## Results for films with (11-20) faces: mean nearest-neighbour distance and band gap

This section reports calculated values of the mean nearest-neighbour distance and band gap for 6 films with (11-20) faces. All calculations were carried out in Quantum ESPRESSO at the PBE level.

```
crystal           crystal structure    film  mean nearest-neighbour distance (Å)  band gap (eV)
AlGa2N3(11-20)                 P3m1   4.8 Å                                1.863          1.266
LaGaO3(11-20)                  R-3c  11.2 Å                                2.049          2.586
MgZnO2(11-20)                  R-3m   9.1 Å                                2.052          1.107
AlGa2B2P5(11-20)                R3m   3.6 Å                                2.081          1.380
InBP2(11-20)                    R3m   7.4 Å                                2.096          0.598
GaInBi2(11-20)                 P3m1   7.0 Å                                2.823          0.355
```

Of all crystals listed, LaGaO3(11-20) shows the largest band gap (2.586 eV). At the other end of the range stands GaInBi2(11-20), with 0.355 eV. Crystals with a larger mean nearest-neighbour distance tend to have a smaller band gap, although the relation is not strict. The trend does not hold for all pairs. The mean nearest-neighbour distance of LaGaO3(11-20) is larger than that of AlGa2N3(11-20) (2.049 Å against 1.863 Å), but its band gap is larger (2.586 eV against 1.266 eV).